Calculated mean nearest-neighbour distance and density of crystals that contain indium

This table holds the mean nearest-neighbour distance and density that I calculated for 12 crystals that contain indium. The calculations were done with PW91 in SIESTA.

| crystal | structure | mean nearest-neighbour distance (Å) | density (g/cm³) |
|---|---|---|---|
| ScInCu2O4 | P2/m | 1.9325 | 5.289 |
| CrIn2O6 | P-31m | 1.9335 | 5.965 |
| CrInAsO6 | P312 | 1.9640 | 5.791 |
| Mg2Ga3InO8 | R-3m | 2.0394 | 5.109 |
| ScInO3 | R32 | 2.1218 | 5.434 |
| Sc2InN3 | I4/mmm | 2.2331 | 5.620 |
| InNiCu | P3m1 | 2.5522 | 8.466 |
| AlIn4As5 | I-4 | 2.5912 | 5.002 |
| In2SeN | R-3m | 2.5930 | 6.997 |
| In5Sb4N | R3m | 2.6769 | 5.459 |
| AlIn4Sb5 | I-4 | 2.7945 | 5.133 |
| InAg | P4/mmm | 3.0889 | 8.640 |

I find the largest mean nearest-neighbour distance for InAg (3.0889 Å) and the smallest for ScInCu2O4 (1.9325 Å). The mean nearest-neighbour distance and the density do not appear to be related in any clear way here. The mean nearest-neighbour distance hardly separates InNiCu from AlIn4As5 (2.5522 Å against 2.5912 Å). The density, however, does: 8.466 g/cm³ for InNiCu, 5.002 g/cm³ for AlIn4As5.

Volumes from PW91 usually come out slightly larger than measured, which makes the densities slightly too low.